# How crystals that contain tin compare: mean nearest-neighbour distance, density, formation energy and density of states near the Fermi level

The table lists 15 crystals that contain tin. For each one it gives the mean nearest-neighbour distance, density, formation energy and density of states near the Fermi level. All values were calculated with rev-vdW-DF2 in Quantum ESPRESSO.

| crystal | mean nearest-neighbour distance (Å) | density (g/cm³) | formation energy (eV/atom) | DOS within 0.2 eV of the Fermi level (states/eV per atom) |
|---|---|---|---|---|
| Al4SnC2 (R3m) | 2.1608 | 3.8 | 0.044 | 0.23 |
| Si2SnC (R3m) | 2.1074 | 4.5 | 0.238 | 0.30 |
| ZnSnS2 (P4mm) | 2.5088 | 4.6 | -0.400 | 0.18 |
| CuSnS2 (P4mm) | 2.4451 | 5.1 | -0.277 | 0.35 |
| SiSnC2 (R3m) | 1.8247 | 5.1 | 0.600 | 0.10 |
| TaSnS4 (P2/m) | 2.4945 | 5.4 | -0.805 | 0.42 |
| Ti2Ge2SnC (P3m1) | 2.3253 | 5.4 | 0.152 | 0.56 |
| WSn2Se3S3 (P3m1) | 2.5899 | 6.1 | -0.364 | 0.22 |
| BeSnTeC (R3m) | 2.1113 | 6.1 | 0.632 | 0.57 |
| GeSn4C3 (Pmm2) | 2.2503 | 6.3 | 0.840 | 0.22 |
| MoSnSe4 (P-6m2) | 2.6570 | 6.4 | -0.290 | 0.33 |
| HgSnS2 (P4mm) | 2.6391 | 6.4 | -0.183 | 0.19 |
| In4SnC2 (R3m) | 2.4961 | 6.6 | 0.717 | 0.30 |
| Cu2SnPbTe5 (P3m1) | 2.8234 | 7.3 | -0.076 | 0.58 |
| Pt2SnSe6 (P-3m1) | 2.6039 | 8.0 | -0.357 | 0.16 |

At the top for density stands Pt2SnSe6, with 8.0 g/cm³. At the bottom stands Al4SnC2, with 3.8 g/cm³. In most cases, the crystal with the higher density also has the larger mean nearest-neighbour distance.

BeSnTeC and ZnSnS2 go against the trend. The density is 6.1 g/cm³ for BeSnTeC and 4.6 g/cm³ for ZnSnS2. But the mean nearest-neighbour distance is 2.1113 Å for BeSnTeC and 2.5088 Å for ZnSnS2, so it is smaller for BeSnTeC. The 3 crystals that contain selenium have a mean density of 6.8 g/cm³. The others average 5.5 g/cm³.